Table of crystals that contain yttrium with maximum zone-centre phonon frequency without LO shift, formation energy, minimum optical phonon frequency and volume per atom

Below are 11 crystals that contain yttrium. Their maximum zone-centre phonon frequency without LO shift, formation energy, minimum optical phonon frequency and volume per atom were calculated with MACE-MPA-0. The program was MACE 0.3.16.

| crystal | structure | max. phonon at Γ, no LO shift (cm⁻¹) | formation energy (eV/atom) | min. optical phonon at Γ (cm⁻¹) | volume per atom (Å³) |
|---|---|---|---|---|---|
| CeYNi6B4 | P6/mmm | 591 | -0.436 | -49 | 11.4 |
| YSc3AlN5 | R3m | 649 | -1.680 | 112 | 11.5 |
| YTaNbAlO8 | P2 | 783 | -3.113 | 68 | 11.9 |
| YTaGe2O8 | I-4m2 | 846 | -2.521 | 98 | 12.3 |
| YAlN2 | P4/mmm | 568 | -1.034 | -346 | 12.3 |
| LaYGa2O6 | P3m1 | 561 | -2.483 | -29 | 12.6 |
| LuYSc2O6 | Imm2 | 661 | -3.640 | -101 | 12.7 |
| Y2Si2O7 | C2/m | 1030 | -3.395 | 112 | 13.5 |
| YCoCuP2 | I-4m2 | 287 | -0.801 | 78 | 14.5 |
| Y2Sc2AlInP6 | P2/m | 328 | -0.952 | 65 | 20.4 |
| YTlAu2 | Heusler | 110 | -0.569 | 58 | 22.5 |

As a rule, a higher maximum zone-centre phonon frequency without LO shift goes with a lower formation energy in this table. Not every pair follows the trend. For CeYNi6B4, the maximum zone-centre phonon frequency without LO shift is 591 cm⁻¹ and the formation energy is -0.436 eV/atom. For Y2Sc2AlInP6, they are 328 cm⁻¹ and -0.952 eV/atom. So CeYNi6B4 has the higher maximum zone-centre phonon frequency without LO shift but the higher formation energy. No crystal in the table has a formation energy above that of CeYNi6B4, which is -0.436 eV/atom. No crystal has one below that of LuYSc2O6, which is -3.640 eV/atom. Averaged over the 5 crystals that contain oxygen, the formation energy is -3.030 eV/atom. Averaged over the others, it is -0.912 eV/atom.

Check the phonon table for negative frequencies. Each one stands for an imaginary frequency. Their presence means that this form of the structure is not stable.